For 9 crystals of space group R32 we list here the band gap and effective electron mass, which were obtained from calculations with LDA, carried out in CP2K. The geometries on which these values rest were obtained earlier by relaxation with PBE. The mean atomic mass is listed alongside the calculated values, although it follows simply from the composition given by the formula.

```
crystal	band gap (eV)	electron mass (mₑ)	mean atomic mass (u)
LaY3B4O12	4.49	0.528	32
ScInO3	2.58	0.337	42
LaYGa2O6	3.30	0.490	46
ZnSnO3	0.78	0.155	46
ScCrO3	1.10	1.830	29
ScAlO3	4.23	1.781	24
ScGaO3	3.54	0.420	33
LaYAl2O6	4.54	1.565	38
YAlO3	3.96	0.461	33
```

Among these crystals the effective electron mass is largest for ScCrO3, at 1.830 mₑ, and smallest for ZnSnO3, at 0.155 mₑ. The effective electron mass broadly moves against the mean atomic mass, so that crystals whose mean atomic mass is higher tend to have an effective electron mass that is smaller. The tendency does not hold everywhere. Compared with ScGaO3, LaYGa2O6 has the higher mean atomic mass (46 u against 33 u) but an effective electron mass that is larger, 0.490 mₑ against 0.420 mₑ. Among the 3 crystals that contain aluminium, the effective electron mass is 1.269 mₑ on average, while the remaining crystals give a mean of 0.627 mₑ. Where a single element is replaced by the next one down its group, the effective electron mass falls each time, as the series ScAlO3 1.781 mₑ, ScGaO3 0.420 mₑ, ScInO3 0.337 mₑ shows.